Values of work function and density of states near the Fermi level are given for 8 films that contain silicon. All were calculated with PBEsol in VASP.

```
crystal             crystal structure                     film  work function (eV)  DOS within 0.2 eV of the Fermi level (states/eV per atom)
Co2NiMo2Si4(11-20)               P3m1                    3.7 Å                4.62                                                      0.794
V4Co5Si6(110)                       –    9 Å, V at the surface                4.71                                                      0.766
HfMoSi(001)                      Pnma                   12.2 Å                4.36                                                      0.526
TiTaSi2Ge2(100)                    C2                    4.3 Å                4.41                                                      0.491
SrSi2(11-20)                     R-3m                    7.8 Å                2.96                                                      0.491
Ni4SiGe3(001)                       –  12 Å, Si at the surface                4.39                                                      0.426
YbSi(001)                        Cmcm                    9.6 Å                3.53                                                      0.291
PtSi(100)                           –  11 Å, Si at the surface                5.01                                                      0.275
```

The density of states near the Fermi level is highest for Co2NiMo2Si4(11-20) (0.794 states/eV per atom) and lowest for PtSi(100) (0.275 states/eV per atom). Sorting the entries by density of states near the Fermi level does not bring the work function into any clear order.